### Calculated surface energy and net spin moment per atom for films with (10-10) faces

We calculated the surface energy and net spin moment per atom of 8 films with (10-10) faces with PBEsol in GPAW 26.7.0, and the table collects the results.

```
crystal            crystal structure    film  surface energy (J/m²)  net moment per atom (μB)
Cs2ScCoBr6(10-10)              P-3m1  19.7 Å                    0.1                       0.2
MnNiTe2(10-10)                 P-3m1   6.9 Å                    0.5                       0.9
CrPdSb2(10-10)                 P-3m1  10.6 Å                    0.9                       0.7
CrFeSb2(10-10)                 P-3m1  10.2 Å                    1.3                       1.0
CoCu(10-10)                    P-3m1   8.6 Å                    2.2                       0.8
Fe2Si(10-10)                   P-3m1  13.5 Å                    2.6                       0.9
Co2Cu(10-10)                   P-3m1  10.7 Å                    2.6                       1.1
FeCo(10-10)                     R-3m   5.0 Å                    2.8                       2.2
```

FeCo(10-10) has the highest surface energy in the table, 2.8 J/m², and Cs2ScCoBr6(10-10) the lowest, 0.1 J/m². Crystals with a larger net spin moment per atom mostly have a higher surface energy as well. For MnNiTe2(10-10) and CoCu(10-10), the net spin moment per atom is 0.9 μB and 0.8 μB, and the surface energy is 0.5 J/m² and 2.2 J/m². Here the crystal with the larger net spin moment per atom has the lower surface energy, against the tendency. Averaged over the 3 crystals that contain iron, the surface energy is 2.2 J/m². For the remaining crystals the mean is 1.3 J/m².